Using PBEsol in the unnamed code, we calculate the minimum direct gap and effective electron mass for each of 11 crystals that contain oxygen. The table shows the values.

| crystal | minimum direct gap (eV) | electron mass (mₑ) |
|---|---|---|
| MgGaInO4 (Imma) | 2.205 | 0.3 |
| BaCdSO (Cmcm) | 1.634 | 0.2 |
| BaCaZr2O6 (Pm) | 3.432 | 0.6 |
| Lu2Hf2O7 (Fd-3m) | 2.478 | 0.5 |
| Zn2SeO (P-4m2) | 0.398 | 0.1 |
| PaYO4 (I4_1/amd) | 3.112 | 2.1 |
| LaTaO4 (Pbca) | 2.570 | 0.5 |
| ScInO3 (R-3c) | 1.943 | 0.3 |
| La2LuAlO6 (Pm) | 3.379 | 0.6 |
| ZrHf3O8 (P-43m) | 4.326 | 1.0 |
| Sr4GeSnO8 (C2/m) | 2.836 | 0.4 |

The minimum direct gap is largest for ZrHf3O8, at 4.326 eV, and smallest for Zn2SeO, at 0.398 eV. The minimum direct gap tends to rise with the effective electron mass: where the effective electron mass is larger, the minimum direct gap is mostly larger too. PaYO4 and BaCaZr2O6 go against this tendency. The effective electron mass of PaYO4 is larger (2.1 mₑ against 0.6 mₑ), yet its minimum direct gap is smaller (3.112 eV against 3.432 eV).